I calculated the electron affinity, band gap and surface energy of 15 films with (11-20) faces with PBE, using VASP 6.6.1, and the table lists the results.

| crystal | crystal structure | film | electron affinity (eV) | band gap (eV) | surface energy (J/m²) |
|---|---|---|---|---|---|
| CdGeN2(11-20) | R3m | 8.4 Å | 4.992 | 0.20 | 0.5 |
| Al2GaIn2As5(11-20) | R3m | 6.3 Å | 4.659 | 0.47 | 0.6 |
| SiSnC2(11-20) | P3m1 | 8.4 Å | 4.514 | 0.30 | 1.6 |
| Si3SnC4(11-20) | P3m1 | 6.4 Å | 4.475 | 0.75 | 1.9 |
| InAlN2(11-20) | R3m | 8.3 Å | 4.360 | 0.73 | 1.3 |
| CdSnTe2(11-20) | R-3m | 4.5 Å | 4.080 | 0.85 | 0.1 |
| AlGa2In2P5(11-20) | R3m | 8.0 Å | 3.992 | 1.41 | 0.6 |
| AlGaIn2P4(11-20) | P3m1 | 10.1 Å | 3.864 | 1.54 | 0.5 |
| Al5P3N2(11-20) | R3m | 3.6 Å | 3.562 | 2.03 | 0.3 |
| ScAlGaN3(11-20) | P3m1 | 9.2 Å | 3.270 | 1.11 | 2.0 |
| MgZn3SeS3(11-20) | R3m | 3.9 Å | 3.241 | 2.98 | 0.3 |
| Mg3ZnO4(11-20) | P3m1 | 6.6 Å | 3.159 | 2.34 | 1.2 |
| HfTiSi2C4(11-20) | P3m1 | 6.5 Å | 3.102 | 0.78 | 1.5 |
| RbScO2(11-20) | P6_3/mmc | 8.2 Å | 1.005 | 1.86 | 0.6 |
| CsNaF2(11-20) | R-3m | 3.8 Å | 1.002 | 4.66 | 0.1 |

The band gap ranges from 0.20 eV for CdGeN2(11-20) to 4.66 eV for CsNaF2(11-20). Where one crystal has a larger band gap than another, its electron affinity is usually smaller. The electron affinity of AlGaIn2P4(11-20) is larger than that of HfTiSi2C4(11-20) (3.864 eV against 3.102 eV), even though AlGaIn2P4(11-20) has the larger band gap (1.54 eV against 0.78 eV). Among the crystals that contain silicon, 3 in all, the band gap averages 0.61 eV. The remaining crystals average 1.68 eV.